## Crystals of two elements compared by densities of states near the Fermi level

For 11 crystals of two elements, the densities of states near the Fermi level shown below come from calculations with PBEsol, run in GPAW 26.7.0. Before these calculations, the crystal structures had been relaxed with r2SCAN. Unlike the other columns, the mean atomic mass needs no calculation, since the formula alone fixes it.

```
crystal  structure  mean atomic mass (u)  DOS within 0.2 eV of the Fermi level (states/eV per atom)
Li3Al2        R-3m                    15                                                      0.194
Li3In2        R-3m                    50                                                      0.211
V2Co        I4/mcm                    54                                                      1.146
WP2           C2/m                    82                                                      0.287
Ge5Sn3       P-43m                    90                                                      0.055
WP       rock salt                   107                                                      1.033
Ta2Se5        Cmmm                   108                                                      0.598
Ag3Sb         Pmm2                   111                                                      0.293
PtSi          Pnma                   112                                                      0.232
Pt2Si        P-62m                   139                                                      0.205
SnPb     CsCl type                   163                                                      0.613
```

In this table, mean atomic mass and density of states near the Fermi level show no clear relation to each other.